**Calculated net spin moment per atom and surface energy for films that contain manganese**

The following net spin moment per atom and surface energy of 9 films that contain manganese were calculated with GPAW at the PBE level.

```
crystal       crystal structure   film  net moment per atom (μB)  surface energy (J/m²)
Mn3Ge(0001)            P6_3/mmc  6.3 Å                     1.423                    1.9
Mn2ZnAl(110)             P4/mmm  5.8 Å                     1.527                    1.8
MnGa(110)                P4/mmm  7.7 Å                     1.337                    1.4
MgMn2Ir(100)               Ama2  9.0 Å                     1.987                    1.4
MnCoSb(110)        half-Heusler  4.1 Å                     1.010                    1.3
MnNiAs(110)        half-Heusler  8.0 Å                     1.329                    1.3
MnZn3(0001)            P6_3/mmc  4.3 Å                     0.800                    1.0
NaMnP(100)               P4/nmm  5.6 Å                     0.779                    0.9
MnCdTe2(100)             Pmn2_1  6.9 Å                     1.250                    0.3
```

The net spin moment per atom ranges from 0.779 μB for NaMnP(100) to 1.987 μB for MgMn2Ir(100). A larger net spin moment per atom generally goes with a higher surface energy across these crystals. The tendency does not hold for MgMn2Ir(100) and Mn3Ge(0001). With a larger net spin moment per atom (1.987 μB against 1.423 μB), MgMn2Ir(100) still has a lower surface energy (1.4 J/m² against 1.9 J/m²).